**The effective electron mass and mean nearest-neighbour distance of single layers**

For this part of the work we calculated the effective electron mass and mean nearest-neighbour distance of 11 single layers, using PBE as implemented in VASP, and the results are collected in the table below.

| crystal | electron mass (mₑ) | mean nearest-neighbour distance (Å) |
|---|---|---|
| BiSb5Te9 | 0.095 | 3.0523 |
| GeSnBi4Te8 | 0.103 | 3.0485 |
| In4Se3S | 0.196 | 2.6337 |
| PbSnS2 | 0.203 | 2.6395 |
| GeSnSe2 | 0.285 | 2.6272 |
| GeS | 0.313 | 2.4237 |
| ScSbTeSeS | 0.355 | 2.7070 |
| ZrSn3S8 | 0.372 | 2.5831 |
| ZnSn2O3 | 0.529 | 2.1089 |
| Hf2Sn2TeSe4S3 | 0.722 | 2.5904 |
| MnCl2 | 1.456 | 2.5505 |

- The effective electron mass ranges from 0.095 mₑ for BiSb5Te9 up to 1.456 mₑ for MnCl2.
- As the effective electron mass becomes larger, the mean nearest-neighbour distance generally becomes smaller, though a few crystals may depart from this pattern.
- This tendency does not hold everywhere. Hf2Sn2TeSe4S3 has a larger effective electron mass than GeS (0.722 mₑ against 0.313 mₑ), yet its mean nearest-neighbour distance of 2.5904 Å is larger than the 2.4237 Å of GeS.
- The comparison of ScSbTeSeS with In4Se3S also runs against the trend, since ScSbTeSeS reaches a larger effective electron mass (0.355 mₑ versus 0.196 mₑ) but its mean nearest-neighbour distance (2.7070 Å) is larger than that of In4Se3S (2.6337 Å).